Band gaps across crystals that contain lead

We calculate the band gaps of 13 crystals that contain lead with LDA (VWN) in FLEUR MaX-R8.1 and collect the values in the table below. We take the crystal structures from an earlier relaxation with PBE. The mean atomic mass is not a result of the calculations but follows from the formula.

```
crystal               band gap (eV)  mean atomic mass (u)
Ba3PbF8 (Pm-3m)               5.202                  64.3
ZrHfPb2O6 (P4/mmm)            2.247                  78.0
CaTi2PbO6 (P4/mmm)            1.797                  43.9
SrTi2PbO6 (P4/mmm)            1.784                  48.7
BaTi2PbO6 (P4/mmm)            1.768                  53.6
Cd2Pb2Se3S (Pm)               0.396                 113.5
PbS (rock salt)               0.361                 119.6
Pb3TeSe2 (Immm)               0.339                 151.2
Pb3Se2S (Immm)                0.326                 135.3
V3Pb (Pm-3n)                  0.000                  90.0
LaCuPb (P6_3/mmc)             0.000                 136.6
Mg2Pb (antifluorite)          0.000                  85.3
La2AgAu4Pb (R-3m)             0.000                 172.6
```

Along CaTi2PbO6 1.797 eV, SrTi2PbO6 1.784 eV, BaTi2PbO6 1.768 eV, one element descends its group and the band gap falls step by step. In most pairs of crystals, the one with the higher mean atomic mass has the smaller band gap. Pb3TeSe2 breaks the pattern relative to V3Pb. Its mean atomic mass is higher (151.2 u against 90.0 u), and still its band gap is larger (0.339 eV against 0.000 eV).